**Point defects in crystals that contain oxygen: calculated maximum atomic spin moment and gap between filled and empty levels**

The table lists the maximum atomic spin moment and gap between filled and empty levels of 12 point defects in crystals that contain oxygen, calculated with r2SCAN in VASP.

| crystal | crystal structure | defect | max. spin moment of an atom (μB) | gap between filled and empty levels (eV) |
|---|---|---|---|---|
| SrWO4 | I4_1/a | K-doped, cell of 24 atoms | 0.08 | 0.00 |
| SiO2 | P3_121 | Ga-doped, cell of 27 atoms | 0.20 | 0.00 |
| NaCNO | R3m | Na vacancy, cell of 51 atoms | 0.08 | 0.00 |
| CaSb2O6 | P-31m | Ge-doped, cell of 72 atoms | 0.12 | 0.00 |
| Li2CuWMoO8 | P1 | Li vacancy (site 1 of 2), cell of 25 atoms | 0.70 | 0.02 |
| ZrHf3O8 | Amm2 | Y-doped, cell of 24 atoms | 0.40 | 0.56 |
| Al2Ga2SnO8 | C2/m | Al vacancy, cell of 38 atoms | 0.59 | 0.58 |
| Mg2GeO4 | spinel | Bi-doped, cell of 56 atoms | 0.17 | 0.58 |
| GeO2 | Pbcn | V-doped, cell of 24 atoms | 0.98 | 0.70 |
| MgZnO2 | P3m1 | 5.56% N | 0.52 | 0.78 |
| ZnWO4 | P2/c | 12.5% N | 0.57 | 1.04 |
| ZrHfSi2O8 | P-4m2 | 6.25% N | 0.59 | 1.55 |

In general, the maximum atomic spin moment is larger where the gap between filled and empty levels is larger. The tendency fails for MgZnO2 with 5.56% N and the Li vacancy in Li2CuWMoO8. Although MgZnO2 with 5.56% N has the larger gap between filled and empty levels, 0.78 eV against 0.02 eV, its maximum atomic spin moment of 0.52 μB is smaller than the 0.70 μB of the Li vacancy in Li2CuWMoO8. V-doped GeO2 and ZrHfSi2O8 with 6.25% N form another exception. Although ZrHfSi2O8 with 6.25% N has the larger gap between filled and empty levels of the two, at 1.55 eV compared with 0.70 eV, its maximum atomic spin moment of 0.59 μB is smaller than the 0.98 μB of V-doped GeO2.